Results for films with (110) faces that contain selenium: surface energy and mean nearest-neighbour distance

The surface energy and mean nearest-neighbour distance of 16 films with (110) faces that contain selenium are listed below. They were computed with UPET, using PET-OMAD-S.

```
crystal,crystal structure,film,surface energy (J/m²),mean nearest-neighbour distance (Å)
Rb2Se3(110),Cmc2_1,12.5 Å,0.2,2.7833
HgSe(110),zinc blende,17.4 Å,0.2,2.5994
PbSe(110),rock salt,4.4 Å,0.3,2.8235
TiSnSe4(110),Imma,7.8 Å,0.3,2.5147
ZnSe(110),zinc blende,4.0 Å,0.3,2.3620
Na2Se(110),antifluorite,4.8 Å,0.3,2.8346
CdSe(110),zinc blende,6.5 Å,0.4,2.5869
InCuSe2(110),I-42d,10.2 Å,0.4,2.4103
AlGeAsSe(110),P4/mmm,8.2 Å,0.4,2.6179
GaCuSe2(110),I-42d,10.1 Å,0.4,2.3585
Pb3TeSe2(110),P2/m,7.6 Å,0.4,2.8691
AlCuSe2(110),I-42d,8.0 Å,0.4,2.3509
SnSe(110),rock salt,10.5 Å,0.5,2.8656
BeSe(110),zinc blende,9.1 Å,0.6,2.1786
LaSe(110),rock salt,10.6 Å,0.7,2.9714
HfFeSe(110),half-Heusler,8.1 Å,1.3,2.3944
```

The mean nearest-neighbour distance ranges from 2.1786 Å for BeSe(110) to 2.9714 Å for LaSe(110). The surface energy does not follow the mean nearest-neighbour distance in any clear way in this table. Compare InCuSe2(110) with HfFeSe(110). Their values of mean nearest-neighbour distance are close, at 2.4103 Å and 2.3944 Å. Their values of surface energy are not: 0.4 J/m² and 1.3 J/m².